This table holds calculated band gaps for 6 crystals that contain carbon. The method was SCAN0, run in VASP 6.6.1. Before these calculations, each crystal structure had been relaxed with r2SCAN. The mean atomic mass is not a calculated result. It follows directly from the formula.

| crystal | structure | band gap (eV) | mean atomic mass (u) |
|---|---|---|---|
| NaPC | Pmmn | 4.11 | 21.99 |
| CuCSN | P6_3mc | 4.14 | 30.41 |
| Na2PC2N | Pmm2 | 4.30 | 19.16 |
| Na4P3C4N | Fmm2 | 4.48 | 20.58 |
| Na4PC4N3 | Fmm2 | 5.59 | 17.75 |
| NaCN | Pmmn | 7.93 | 16.34 |

The largest band gap belongs to NaCN, with 7.93 eV. The smallest band gap belongs to NaPC, with 4.11 eV. Crystals with a larger band gap tend to have a lower mean atomic mass. The rule is not strict. Compare CuCSN and NaPC. CuCSN has the larger band gap, 4.14 eV against 4.11 eV. But its mean atomic mass, 30.41 u, is higher than the 21.99 u of NaPC. With 4.11 eV and 4.14 eV, NaPC and CuCSN are nearly level in band gap. In mean atomic mass they differ clearly: 21.99 u against 30.41 u.

Whether each crystal can be made is not shown by these calculations. Some exist only on paper.